**Computed volume per atom and density for crystals that contain scandium**

Calculations with PBE in the unnamed plane-wave code gave the volume per atom and density of 14 crystals that contain scandium, which are listed in the table. The mean atomic mass in the table was not a calculated result but followed from the formula.

| crystal | structure | volume per atom (Å³) | mean atomic mass (u) | density (g/cm³) |
|---|---|---|---|---|
| ScC2 | P6_3/mmc | 9.1 | 23 | 4.21 |
| Sc2BN | P6_3/mmc | 17.7 | 29 | 2.69 |
| Sc3BN2 | P6/mmm | 13.1 | 29 | 3.67 |
| ScSi10 | P-31m | 17.6 | 30 | 2.80 |
| ScAl5 | P4/mmm | 17.5 | 30 | 2.84 |
| ScSiS3 | P4/mmm | 20.6 | 34 | 2.72 |
| Sc3H | Cmmm | 18.3 | 34 | 3.08 |
| ScTi2O2 | R-3m | 11.9 | 35 | 4.81 |
| Sc3C | I4/mmm | 16.9 | 37 | 3.60 |
| ScSbS3 | P4/mmm | 30.8 | 53 | 2.84 |
| ScAl3As4 | P6/mmm | 24.7 | 53 | 3.58 |
| CsSc | R-3m | 40.5 | 89 | 3.65 |
| LuSc | WC type | 26.9 | 110 | 6.80 |
| ScPb2 | P6/mmm | 28.2 | 153 | 9.00 |

CsSc had the largest volume per atom, at 40.5 Å³, and ScC2 the smallest, at 9.1 Å³. The volume per atom mostly rose with the mean atomic mass across the table.

ScTi2O2 (mean atomic mass 35 u, volume per atom 11.9 Å³) and Sc2BN (mean atomic mass 29 u, volume per atom 17.7 Å³) did not fit: the crystal with the higher mean atomic mass had the smaller volume per atom. Sc3C and ScSiS3 did not follow the tendency either. Although Sc3C had the higher mean atomic mass, 37 u to 34 u, its volume per atom of 16.9 Å³ was smaller than the 20.6 Å³ found for ScSiS3.